This memo covers 8 crystals of space group P2/m that contain sulfur. For each one the table gives density of states near the Fermi level and lattice parameter b, as calculated with optB88-vdW in SIESTA 5.4.2.

| crystal | DOS within 0.2 eV of the Fermi level (states/eV per atom) | b (Å) |
|---|---|---|
| MoSnS4 | 0.388 | 3.491 |
| GeSeS | 0.165 | 3.596 |
| TiSnSe2S2 | 0.286 | 3.650 |
| WSnSe2S2 | 0.391 | 3.502 |
| ReSnS4 | 0.667 | 3.440 |
| ScNbS4 | 0.136 | 3.546 |
| PtReS4 | 0.571 | 3.375 |
| TiSnS4 | 0.205 | 3.582 |

The density of states near the Fermi level is highest for ReSnS4, at 0.667 states/eV per atom, and lowest for ScNbS4, at 0.136 states/eV per atom. In most cases a larger lattice parameter b goes along with a lower density of states near the Fermi level. TiSnSe2S2 and ScNbS4 are a case where it does not hold. TiSnSe2S2 has 3.650 Å for lattice parameter b and ScNbS4 has 3.546 Å, yet the density of states near the Fermi level of TiSnSe2S2 is higher, at 0.286 states/eV per atom against 0.136 states/eV per atom.